### Table of maximum atomic spin moment and density of states near the Fermi level for crystals that contain nickel

This exercise uses 11 crystals that contain nickel. Their maximum atomic spin moment and density of states near the Fermi level come from calculations with LDA (VWN) in FLEUR. The structures used here come from an earlier relaxation with PBE. The mean atomic mass does not come from the calculations. It is found from the formula alone.

```
crystal	structure	max. spin moment of an atom (μB)	DOS within 0.2 eV of the Fermi level (states/eV per atom)	mean atomic mass (u)
CrNi3	R-3m	0.0	1.69	57.02
Co2NiPt3	P-3m1	1.9	1.68	126.97
CoNi2Cu3	Pmmm	1.7	0.86	61.16
Fe2CoNi	P4/mmm	2.6	1.11	57.33
LuNi5	P6/mmm	0.3	1.15	78.07
FeCoNiPt	Pmmm	2.9	0.78	92.14
Fe2CoNi4Pd	C2/m	2.9	0.81	63.98
Ni3Pt	Cu3Au type	0.7	1.75	92.79
Co2NiCu	P-6m2	1.7	0.98	60.03
NiSnPF	P4/mmm	0.7	1.14	56.84
MnNi	CsCl type	3.4	0.80	56.82
```

- Crystals with a larger maximum atomic spin moment mostly have a lower density of states near the Fermi level.
- Not every pair follows the trend. Take Co2NiPt3 and NiSnPF, with a maximum atomic spin moment of 1.9 μB and 0.7 μB. The density of states near the Fermi level values are 1.68 states/eV per atom and 1.14 states/eV per atom. So the density of states near the Fermi level of Co2NiPt3 is higher, against the trend.
- Likewise, Fe2CoNi does not follow the trend when set beside CoNi2Cu3. It has a larger maximum atomic spin moment (2.6 μB against 1.7 μB). Yet its density of states near the Fermi level is higher (1.11 states/eV per atom against 0.86 states/eV per atom).
- The maximum atomic spin moment ranges from 0.0 μB for CrNi3 to 3.4 μB for MnNi.